## Exercise on crystals of space group F-43m: elastic constant C11 and minimum optical phonon frequency

Using MACE at the MACE-MPA-0 level, we computed the elastic constant C11 and minimum optical phonon frequency of 15 crystals of space group F-43m. The table collects these results.

| crystal | C11 (GPa) | min. optical phonon at Γ (cm⁻¹) |
|---|---|---|
| In2AuSb | 55.4 | 33.53 |
| CoCuRePb | 164.2 | 41.76 |
| Zn4TeO7 | 144.2 | 49.23 |
| Ag2AuSn | 66.3 | 72.42 |
| MgZnIn4O8 | 183.8 | 74.51 |
| NiAu2Sn | 114.0 | 79.93 |
| TiAlCuPt | 171.7 | 88.20 |
| TiNi4PbO8 | 190.4 | 108.26 |
| TiAgRhRu | 195.0 | 126.44 |
| TiTaRuW | 377.5 | 129.23 |
| MnAlFeAu | 167.5 | 141.90 |
| Fe2PtSi | 206.4 | 161.92 |
| Cr2AlCo | 226.9 | 164.60 |
| CrCoRuSi | 255.0 | 192.66 |
| Fe2CoGe | 258.9 | 204.74 |

Compare the elastic constant C11 with the minimum optical phonon frequency: where one is higher, the other is usually higher too. A counterexample is found in TiNi4PbO8 and MnAlFeAu: 190.4 GPa against 167.5 GPa in elastic constant C11, so TiNi4PbO8 has the higher elastic constant C11, but 108.26 cm⁻¹ against 141.90 cm⁻¹ in minimum optical phonon frequency, so its minimum optical phonon frequency is lower. Another case that goes against the trend involves TiTaRuW and Cr2AlCo. Although the elastic constant C11 of TiTaRuW (377.5 GPa) is higher than that of Cr2AlCo (226.9 GPa), the minimum optical phonon frequency of TiTaRuW (129.23 cm⁻¹) is lower than that of Cr2AlCo (164.60 cm⁻¹). The minimum optical phonon frequency ranges from 33.53 cm⁻¹ for In2AuSb to 204.74 cm⁻¹ for Fe2CoGe. The 3 crystals that contain iron have a mean minimum optical phonon frequency of 169.52 cm⁻¹, the others one of 96.73 cm⁻¹.